## Crystals that contain titanium compared by mean nearest-neighbour distance and formation energy

I ran PBE calculations in VASP for 14 crystals that contain titanium, and the table collects the resulting mean nearest-neighbour distance and formation energy.

| crystal | mean nearest-neighbour distance (Å) | formation energy (eV/atom) |
|---|---|---|
| TiMoSe2 (P-3m1) | 2.5885 | −0.5162 |
| Hf3TiSe8 (P-4m2) | 2.6503 | −0.9447 |
| ZrTiSn2O6 (R3m) | 2.0161 | −2.3743 |
| HfTiSi2 (Pmmn) | 2.6221 | −0.4970 |
| HfTiCoSi2 (I-4m2) | 2.4701 | −0.5473 |
| TiPd3Si3Ge (Pm) | 2.5109 | −0.4493 |
| ZrHfTi2O8 (P-1) | 1.9872 | −3.2411 |
| TiSO (half-Heusler) | 2.3861 | −1.3714 |
| TiNbS4 (P-4m2) | 2.4459 | −0.7824 |
| TiTa (P4/mmm) | 2.7992 | 0.1217 |
| TiVC2 (Pmmm) | 2.0934 | 0.0414 |
| MgTiO3 (P4mm) | 1.8867 | −2.7643 |
| TiO2 (C2/m) | 1.8644 | −3.0769 |
| TiAlAs (Fdd2) | 2.6470 | −0.5560 |

I see a general tendency for the formation energy to be higher when the mean nearest-neighbour distance is larger. It is a tendency, not a law. Hf3TiSe8 and TiVC2 break the pattern. With 2.6503 Å, Hf3TiSe8 has the larger mean nearest-neighbour distance (against 2.0934 Å for TiVC2), while its formation energy of −0.9447 eV/atom is lower than the 0.0414 eV/atom of TiVC2. On average, the formation energy is −2.5656 eV/atom for the 5 crystals that contain oxygen and −0.4589 eV/atom for the rest.